### Distance to the site's neighbours, maximum gap near the Fermi level and change in volume per atom for a set of point defects in crystals that contain molybdenum

This table gives calculated distance to the site's neighbours, maximum gap near the Fermi level and change in volume per atom for 7 point defects in crystals that contain molybdenum. The method is GFN1-xTB, and the calculations were done in tblite 0.8.0.

\begin{tabular}{lrrrrr}
\hline
crystal & crystal structure & defect & mean distance to neighbours (Å) & max. gap near the Fermi level (eV) & change in volume (\%) \\
\hline
WMoSe3S & Cm & Sb-doped, cell of 24 atoms & 2.79 & 0.724 & -1.77 \\
MoSeS & P-6m2 & As-doped, +2\% biaxial strain in the (0001) plane, cell of 24 atoms & 2.65 & 0.670 & -1.06 \\
WMoSe2S2 & P-6m2 & 12.5\% As, +1.5\% biaxial strain in the (0001) plane & 2.58 & 0.681 & -1.07 \\
MoSe2 & P6\_3/mmc & 12.5\% Nb, +3\% biaxial strain in the (0001) plane & 2.55 & 0.813 & -1.83 \\
Mo2SeS3 & Cm & 25\% Ta & 2.48 & 0.913 & -3.45 \\
WMo3TeSe7 & Cm & S-doped, cell of 24 atoms & 2.46 & 0.970 & -0.81 \\
MoS2 & P6\_3/mmc & W-doped, +2.4\% biaxial strain in the (0001) plane, cell of 24 atoms & 2.41 & 1.310 & -0.22 \\
\hline
\end{tabular}

The distance to the site's neighbours mostly runs against the maximum gap near the Fermi level. A larger maximum gap near the Fermi level usually comes with a smaller distance to the site's neighbours. Sb-doped WMoSe3S and As-doped MoSeS go against this. Although Sb-doped WMoSe3S has the larger maximum gap near the Fermi level of the two (0.724 eV and 0.670 eV), its distance to the site's neighbours of 2.79 Å is larger than the 2.65 Å of As-doped MoSeS. W-doped MoS2 has the largest maximum gap near the Fermi level in the table, 1.310 eV. The smallest maximum gap near the Fermi level belongs to As-doped MoSeS, at 0.670 eV.